## Table of net spin moment per atom outside the frozen 4f shells, volume per atom and formation energy for crystals of four elements

For 10 crystals of four elements, the table shows the net spin moment per atom outside the frozen 4f shells, volume per atom and formation energy. These were obtained from PBE+U calculations in VASP 6.6.1. The mean atomic mass in the table was not calculated. It is taken from the formula.

| crystal | structure | mean atomic mass (u) | net moment per atom, without frozen 4f (μB) | volume per atom (Å³) | formation energy (eV/atom) |
|---|---|---|---|---|---|
| TmMn3Fe4O12 | Immm | 37 | 0.200 | 10.58 | −2.071 |
| Sr4NdMn5O15 | C2/m | 40 | 0.640 | 11.63 | −2.571 |
| KNdVO4 | Pbcm | 43 | 0.000 | 14.18 | −2.923 |
| Ba2ErVO6 | Fm-3m | 59 | 0.000 | 14.26 | −3.226 |
| Sr3SmV2O9 | P6_3/mmc | 44 | 0.067 | 14.28 | −3.030 |
| Ba2SmFe3O7 | Fmm2 | 54 | 0.000 | 14.53 | −2.486 |
| DyVTlO4 | P4/nmm | 69 | 0.000 | 14.97 | −2.525 |
| PrEuPt8C2 | P6/mmm | 156 | 0.583 | 16.75 | −0.252 |
| Eu4Dy7In9Ni4 | Cmmm | 126 | 1.188 | 24.95 | −0.437 |
| Sm7Eu4Mg9Ni4 | Cmmm | 88 | 1.180 | 26.52 | −0.137 |

The formation energy is almost equal for Sr4NdMn5O15 (−2.571 eV/atom) and DyVTlO4 (−2.525 eV/atom). The net spin moment per atom outside the frozen 4f shells, however, is 0.640 μB for Sr4NdMn5O15 and 0.000 μB for DyVTlO4. In most cases, a higher formation energy goes with a larger net spin moment per atom outside the frozen 4f shells.

Ba2SmFe3O7 and Sr3SmV2O9 go against this tendency. The formation energy of Ba2SmFe3O7 is higher, −2.486 eV/atom against −3.030 eV/atom. Yet its net spin moment per atom outside the frozen 4f shells is smaller, 0.000 μB against 0.067 μB. The tendency also fails for TmMn3Fe4O12 and Sr4NdMn5O15. Of the two, TmMn3Fe4O12 has the higher formation energy, −2.071 eV/atom against −2.571 eV/atom. Even so, its net spin moment per atom outside the frozen 4f shells of 0.200 μB is smaller than the value of 0.640 μB for Sr4NdMn5O15. Among the crystals, 3 contain europium. Their mean net spin moment per atom outside the frozen 4f shells is 0.984 μB, against 0.130 μB for the rest.